The table below gives the density, density of states near the Fermi level and mean nearest-neighbour distance for 9 crystals that contain gallium. All values were obtained from PBE calculations carried out in CP2K 2026.2.

```
crystal	density (g/cm³)	DOS within 0.2 eV of the Fermi level (states/eV per atom)	mean nearest-neighbour distance (Å)
GaInSb2 (P4/mmm)	6.7	0.509	3.170
AlGa (CsCl type)	4.5	0.426	2.858
LiGaCdPt (F-43m)	9.8	0.304	2.767
GaAuTe2 (R3m)	6.7	0.289	2.710
AlGaPdPt (P4mm)	11.0	0.394	2.667
GaP (NiAs type)	4.8	0.383	2.596
AlGa3Sb3P (P3m1)	4.7	0.062	2.579
Ga2CO (R-3m)	6.5	0.140	2.163
GaH2F (P4/mmm)	3.2	0.063	1.791
```

Among the crystals considered, GaInSb2 has the highest density of states near the Fermi level (0.509 states/eV per atom), whereas AlGa3Sb3P has the lowest density of states near the Fermi level (0.062 states/eV per atom). The mean nearest-neighbour distance and the density of states near the Fermi level are positively correlated: where the mean nearest-neighbour distance is larger, the density of states near the Fermi level is usually higher too. For LiGaCdPt and AlGaPdPt the trend is reversed: LiGaCdPt has the larger mean nearest-neighbour distance of the two (2.767 Å against 2.667 Å), while its density of states near the Fermi level is lower (0.304 states/eV per atom against 0.394 states/eV per atom). Another deviation is found when GaAuTe2 is compared with GaP. The larger mean nearest-neighbour distance belongs to GaAuTe2 (2.710 Å, compared with 2.596 Å for GaP), but the density of states near the Fermi level of GaAuTe2, 0.289 states/eV per atom, is lower than that of GaP, 0.383 states/eV per atom. The mean nearest-neighbour distance of GaP (2.596 Å) is close to that of AlGa3Sb3P (2.579 Å), while the density of states near the Fermi level of GaP (0.383 states/eV per atom) departs clearly from that of AlGa3Sb3P (0.062 states/eV per atom).